**Formation energy, volume per atom and minimum direct gap across crystals that contain barium**

For 7 crystals that contain barium we now have formation energy, volume per atom and minimum direct gap, calculated at the vdW-DF-cx level in SIESTA. They are all in the table.

```
crystal,structure,formation energy (eV/atom),volume per atom (Å³),minimum direct gap (eV)
BaS,zinc blende,-2.07,42.589,3.612
BaS,NiAs type,-2.31,32.575,2.270
BaCdAsF,P4/nmm,-2.04,22.883,1.025
BaS,CsCl type,-2.28,27.599,1.524
KBaH3,cubic perovskite,-0.26,20.441,1.882
BaZnAsF,P4/nmm,-2.05,20.988,0.377
Ba3SeO2,I4/mmm,-2.44,26.998,1.966
```

In most cases the crystal with the larger minimum direct gap also has the larger volume per atom. KBaH3 and BaCdAsF don't fit this. The minimum direct gap of KBaH3 is larger (1.882 eV vs. 1.025 eV), but its volume per atom of 20.441 Å³ is smaller than the 22.883 Å³ of BaCdAsF. The minimum direct gap runs from 0.377 eV for BaZnAsF up to 3.612 eV for BaS (zinc blende). Mean minimum direct gap: 2.469 eV for the 3 crystals that contain sulfur, 1.312 eV for all others.